### Calculated electron affinity, minimum direct gap and ionisation energy for films with (11-20) faces

The table below covers 17 films with (11-20) faces. Its columns give the electron affinity, minimum direct gap and ionisation energy. None of these values was measured. They come from r2SCAN calculations in VASP. Before these calculations, the structures had been relaxed with PBEsol.

```
crystal          crystal structure                    film  electron affinity (eV)  minimum direct gap (eV)  ionisation energy (eV)
TaSiC2(11-20)                  R3m                   6.4 Å                   4.054                    0.548                   4.362
CaAlAs(11-20)                 P3m1                   7.9 Å                   2.856                    0.671                   3.341
PbHCl(11-20)              P6_3/mmc                   7.8 Å                   3.219                    1.331                   4.550
SnPbTeSe(11-20)                R3m                   4.4 Å                   3.477                    1.363                   4.771
Mg3P2(11-20)                 P-3m1                  12.4 Å                   3.030                    1.429                   4.458
Al2SbP(11-20)                  R3m                   8.2 Å                   4.242                    1.447                   5.368
YScN2(11-20)                     –  8 Å, Sc at the surface                   1.604                    1.481                   3.085
AlGaSbAs(11-20)               P3m1                   8.4 Å                   3.871                    1.528                   5.293
SiGe2Sn(11-20)                 R3m         6.2 Å, H-capped                   3.239                    1.678                   4.840
Ga2SbAs(11-20)                 R3m                   4.2 Å                   3.759                    1.746                   5.223
In2PN(11-20)                   R3m                   3.8 Å                   3.824                    1.959                   5.606
Pb5Se2S3(11-20)               R-3m                   4.2 Å                   3.018                    1.981                   4.989
Cd2PI(11-20)                   R3m                   4.3 Å                   3.235                    2.879                   5.838
MgCdS2(11-20)                    –   8 Å, S at the surface                   3.632                    2.936                   6.568
Al2PN(11-20)                  P3m1                   3.5 Å                   2.995                    3.087                   5.973
MgSe(11-20)               wurtzite                  10.5 Å                   3.103                    3.487                   6.591
BN(11-20)                 wurtzite                   6.4 Å                   2.546                    4.625                   6.731
```

Of all crystals here, BN(11-20) has the largest minimum direct gap: 4.625 eV. TaSiC2(11-20) has the smallest minimum direct gap: 0.548 eV. Compare the ionisation energy with the minimum direct gap. On the whole, a higher ionisation energy comes with a larger minimum direct gap. The tendency does not always hold. For PbHCl(11-20) the ionisation energy is 4.550 eV, for YScN2(11-20) it is 3.085 eV. The minimum direct gap of PbHCl(11-20) is 1.331 eV, which is smaller than the 1.481 eV of YScN2(11-20). The 4 crystals that contain nitrogen have a mean minimum direct gap of 2.788 eV. For the others the mean is 1.771 eV.